The following table contains calculated Young's modulus, elastic constant C13 and longitudinal speed of sound for 9 crystals of space group R3m. The calculations were done with PET-MAD-S 1.6 in UPET.

| crystal | Young's modulus (GPa) | C13 (GPa) | longitudinal speed of sound (km/s) |
|---|---|---|---|
| NaYTeSe | 55.6 | 18 | 3.7 |
| Sn4Te3SeS4 | 43.2 | 24 | 3.4 |
| Al7Sb6As | 71.6 | 28 | 4.7 |
| Al7Sb2As4P | 90.6 | 33 | 5.5 |
| Al5As4P | 102.6 | 34 | 6.0 |
| MgPbSeS | 83.0 | 39 | 4.1 |
| BaHfBiP | 90.4 | 44 | 3.6 |
| Si6SnC7 | 365.7 | 59 | 10.1 |
| AlB4N5 | 574.9 | 81 | 13.5 |

There is a general tendency for the longitudinal speed of sound to be higher when the Young's modulus is higher. This does not hold for BaHfBiP and Al7Sb6As. Although the Young's modulus of BaHfBiP is higher (90.4 GPa compared with 71.6 GPa), its longitudinal speed of sound of 3.6 km/s is lower than the 4.7 km/s of Al7Sb6As. In this set, the Young's modulus is highest for AlB4N5 and lowest for Sn4Te3SeS4.